Lattice parameter a and effective electron mass of crystals of space group Pnma that contain iodine

The table below gives calculated values of the lattice parameter a and effective electron mass for 8 crystals of space group Pnma that contain iodine. All calculations used PBEsol as implemented in VASP 6.6.1.

| crystal | a (Å) | electron mass (mₑ) |
|---|---|---|
| NaCaI3 | 10.8055 | 0.8 |
| CsCaI3 | 10.4866 | 0.7 |
| BaI2 | 8.7628 | 0.6 |
| RbPbI3 | 10.2856 | 0.5 |
| RbCaI3 | 10.3185 | 0.7 |
| Li2HIO | 10.3746 | 0.4 |
| RbSrI3 | 9.9495 | 0.7 |
| RbBaI3 | 9.1010 | 1.0 |

NaCaI3 shows the largest lattice parameter a in the set, 10.8055 Å, and BaI2 the smallest, 8.7628 Å. Within this set, the effective electron mass shows no evident dependence on the lattice parameter a.